We calculate the distance to the site's neighbours and change in volume per atom of 11 point defects in crystals that contain zirconium with PBEsol, using VASP, and collect the values in the table below.

```
crystal,crystal structure,defect,mean distance to neighbours (Å),change in volume (%)
Zr2HfTiO8,I-4,25% Lu,2.283,1.70
ZrCo2,cubic Laves,6.25% Mo,2.433,2.45
Zr3MoC4,C2/m,8.33% Sc,2.289,-0.40
Zr4Co7Si6,Im-3m,8.33% Sn,2.712,1.94
Zr2AlC,P6_3/mmc,12.5% B,2.326,0.83
ZrMoN2,P-6m2,25% Hf,2.262,-0.41
ZrH,P4_2/mmc,25% Hf,2.000,-1.26
ZrHf2Al,Pmm2,12.5% Ti,3.070,0.27
ZrHf3O8,Amm2,"F-doped, cell of 24 atoms",2.132,0.44
ZrHfO4,P2_1/m,"Bi-doped, cell of 24 atoms",2.190,3.40
ZrHg3,Cu3Au type,"Cu-doped, cell of 32 atoms",3.050,-0.83
```

The table shows no clear relation between the distance to the site's neighbours and the change in volume per atom.